### Density of states near the Fermi level and formation energy for a set of crystals of three elements

The table below lists the density of states near the Fermi level and formation energy of 10 crystals of three elements, calculated with PBE+D3(BJ) in VASP.

\begin{tabular}{lrr}
\hline
crystal & DOS within 0.2 eV of the Fermi level (states/eV per atom) & formation energy (eV/atom) \\
\hline
In2AgBi2 (I4mm) & 0.53 & 0.05 \\
NbGaS4 (P-6m2) & 1.00 & -0.64 \\
TaAlS4 (P-6m2) & 0.92 & -0.85 \\
Pt2Se3S (P3m1) & 0.21 & -0.39 \\
ReMoS4 (P-6m2) & 0.57 & -0.69 \\
GaAuSe2 (P4/nmm) & 0.27 & -0.22 \\
ZnGeS3 (R3m) & 0.25 & -0.38 \\
ZrTeSe (P-3m1) & 0.26 & -1.11 \\
NbPCl (P3m1) & 0.76 & -0.61 \\
ZrNbSe4 (P-3m1) & 0.47 & -1.05 \\
\hline
\end{tabular}

No clear connection between the formation energy and the density of states near the Fermi level can be seen among these crystals. At 0.05 eV/atom, the formation energy of In2AgBi2 is the highest listed here. The lowest value, -1.11 eV/atom, is that of ZrTeSe.